We compute the density of states near the Fermi level, volume per atom and band gap of 10 crystals of space group I4_1/amd with revTPSS, using VASP, and collect the results in the table.

| crystal | DOS within 0.2 eV of the Fermi level (states/eV per atom) | volume per atom (Å³) | band gap (eV) |
|---|---|---|---|
| Sb | 0.5 | 28.2 | 0.00 |
| Si | 0.3 | 14.8 | 0.00 |
| WB | 0.3 | 10.2 | 0.00 |
| FeB | 0.6 | 7.8 | 0.00 |
| Sn | 0.5 | 26.6 | 0.00 |
| MoB | 0.3 | 10.2 | 0.00 |
| Ti2N | 0.5 | 12.5 | 0.00 |
| Ge | 0.4 | 17.7 | 0.00 |
| In | 0.5 | 26.3 | 0.00 |
| CrB | 0.5 | 8.1 | 0.00 |

The volume per atom reaches its maximum for Sb (28.2 Å³) and its minimum for FeB (7.8 Å³). In this table, the density of states near the Fermi level and the volume per atom show no clear relation. For the 4 crystals that contain boron, the mean volume per atom is 9.1 Å³, while the remaining crystals average 21.0 Å³.